# Effective hole mass and band gap of crystals that contain aluminium

The table lists the effective hole mass and band gap of 8 crystals that contain aluminium. All values were calculated with WC in FLEUR. Structure relaxation was done with PBE prior to the calculations listed here.

```
crystal   structure  hole mass (mₑ)  band gap (eV)
Al4Sb3As      P-43m             0.2            0.7
Al2TlP3       I-4m2             0.2            0.9
Al2BAs2P       Imm2             0.2            0.5
Al2AsP          R3m             0.3            1.3
Al3AsP2       I-4m2             0.3            1.4
AlN        wurtzite             0.6            4.0
ScAlO3          R3c             1.1            4.6
LuAlO3          R3c             1.8            5.0
```

As a rule of thumb, a larger band gap comes with a larger effective hole mass in this table. Some crystals do not follow it. 4 crystals in the table contain phosphorus. Their mean effective hole mass is 0.2 mₑ, against 0.9 mₑ for the rest.